Listed here are 8 germanium vacancies together with their maximum gap near the Fermi level, maximum atomic spin moment and maximum shift of a host atom, each value having been calculated at the PBEsol level in the unnamed code.

<table>
<tr><th>crystal</th><th>crystal structure</th><th>defect</th><th>max. gap near the Fermi level (eV)</th><th>max. spin moment of an atom (μB)</th><th>max. shift of a host atom (Å)</th></tr>
<tr><td>MgGa2GeN4</td><td>I-4</td><td>Ge vacancy, cell of 39 atoms</td><td>1.2</td><td>0.56</td><td>0.358</td></tr>
<tr><td>MgCoGeO4</td><td>Imma</td><td>Ge vacancy, cell of 27 atoms</td><td>0.3</td><td>2.60</td><td>0.450</td></tr>
<tr><td>GeO2</td><td>P3_221</td><td>Ge vacancy, cell of 26 atoms</td><td>1.7</td><td>0.84</td><td>0.625</td></tr>
<tr><td>YNbGe2O8</td><td>I-4</td><td>Ge vacancy (site 2 of 2), cell of 23 atoms</td><td>2.3</td><td>0.60</td><td>0.312</td></tr>
<tr><td>SiGe3O8</td><td>C2</td><td>Ge vacancy (site 2 of 2), cell of 23 atoms</td><td>2.0</td><td>0.81</td><td>0.706</td></tr>
<tr><td>ZnGeO3</td><td>R-3</td><td>Ge vacancy, cell of 39 atoms</td><td>2.0</td><td>0.40</td><td>0.408</td></tr>
<tr><td>Si3Ge3N8</td><td>P-6</td><td>Ge vacancy, cell of 41 atoms</td><td>2.5</td><td>0.67</td><td>0.224</td></tr>
<tr><td>ZrHfGe2O8</td><td>I-4</td><td>Ge vacancy (site 1 of 2), cell of 23 atoms</td><td>3.4</td><td>0.63</td><td>0.196</td></tr>
</table>

A larger maximum gap near the Fermi level is usually accompanied by a smaller maximum shift of a host atom in this table. Not every crystal fits. The Ge vacancy in SiGe3O8 has a larger maximum gap near the Fermi level than the Ge vacancy in MgGa2GeN4 (2.0 eV against 1.2 eV), but a larger maximum shift of a host atom (0.706 Å against 0.358 Å). The extremes of the maximum shift of a host atom in this set are the Ge vacancy in SiGe3O8, at 0.706 Å, and the Ge vacancy in ZrHfGe2O8, at 0.196 Å, the former being the largest and the latter the smallest.